The effective electron mass and effective hole mass of 8 crystals that contain carbon appear in the table that follows. They come from calculations with PBEsol+D3(BJ), carried out in SIESTA. The mean atomic mass column is obtained from the formula alone, not from the computed results.

\begin{tabular}{lrrr}
\hline
crystal & mean atomic mass (u) & electron mass (mₑ) & hole mass (mₑ) \\
\hline
CdCO3 (R-3c) & 34.5 & 0.588 & 1.62 \\
BaZnC2O6 (R-3m) & 32.3 & 0.671 & 1.74 \\
ZnCdC2O6 (R-3) & 29.8 & 0.698 & 1.70 \\
LiC (Immm) & 9.5 & 0.523 & 1.60 \\
BaCdC2O6 (R-3m) & 37.0 & 0.642 & 1.93 \\
ZnCO3 (R-3c) & 25.1 & 0.675 & 1.64 \\
SiC (P6\_3mc) & 20.0 & 0.487 & 0.63 \\
BaCaC2O6 (R-3m) & 29.7 & 0.735 & 2.12 \\
\hline
\end{tabular}

Of all the crystals listed, BaCaC2O6 has the largest effective hole mass (2.12 mₑ) and SiC the smallest (0.63 mₑ). As a general tendency, where the effective hole mass is larger, the effective electron mass is larger too. This does not hold for every pair. Although the effective hole mass of BaCdC2O6 (1.93 mₑ) is larger than that of ZnCdC2O6 (1.70 mₑ), the effective electron mass of BaCdC2O6 is smaller: 0.642 mₑ against 0.698 mₑ. Taking the 3 crystals that contain barium on their own, we find a mean effective hole mass of 1.93 mₑ. For the remainder the mean is 1.44 mₑ.